We report here the maximum zone-centre phonon frequency without LO shift, volume per atom and bulk modulus of 17 crystals of space group P2_1. Each value comes from a MACE-MPA-0 calculation run in MACE 0.3.16.

| crystal | max. phonon at Γ, no LO shift (cm⁻¹) | volume per atom (Å³) | bulk modulus (GPa) |
|---|---|---|---|
| CoPdGe2 | 244.47 | 14.2 | 96 |
| CrAlCuSb | 258.98 | 16.3 | 72 |
| Mn2AlSb | 297.55 | 15.2 | 85 |
| CoAuAs2S2 | 326.82 | 17.0 | 111 |
| Al2NiPt | 349.95 | 13.6 | 173 |
| Al2CoPt | 352.30 | 13.5 | 172 |
| CoPtSiGe | 363.29 | 14.0 | 148 |
| Al2CoNi | 363.65 | 12.1 | 156 |
| Ni4Si3Ge | 365.63 | 12.5 | 157 |
| CrMoSiGe | 372.66 | 14.4 | 176 |
| NiRuSi2 | 372.67 | 12.2 | 199 |
| GaRu2P | 373.26 | 13.8 | 166 |
| CoReSi2 | 419.64 | 12.4 | 234 |
| CoRuSi2 | 430.63 | 12.1 | 218 |
| VFeSi2 | 435.64 | 12.0 | 159 |
| HfSiN2O | 808.59 | 15.6 | 54 |
| CsSbH2O4 | 2521.92 | 18.7 | 17 |

The bulk modulus and the volume per atom tend to move in opposite directions: a higher bulk modulus usually comes with a smaller volume per atom. Not every pair follows the rule. For CrMoSiGe the bulk modulus is 176 GPa and for Al2CoNi it is 156 GPa, yet the volume per atom of CrMoSiGe (14.4 Å³) is larger than that of Al2CoNi (12.1 Å³). A further exception appears for CoReSi2 and VFeSi2. Here CoReSi2 has a higher bulk modulus, 234 GPa compared with 159 GPa, but a volume per atom that is larger, 12.4 Å³ compared with 12.0 Å³. The 3 crystals that contain antimony have a mean volume per atom of 16.7 Å³, the others one of 13.5 Å³. At the upper end of the volume per atom column stands CsSbH2O4 with 18.7 Å³. At the lower end stands VFeSi2 with 12.0 Å³.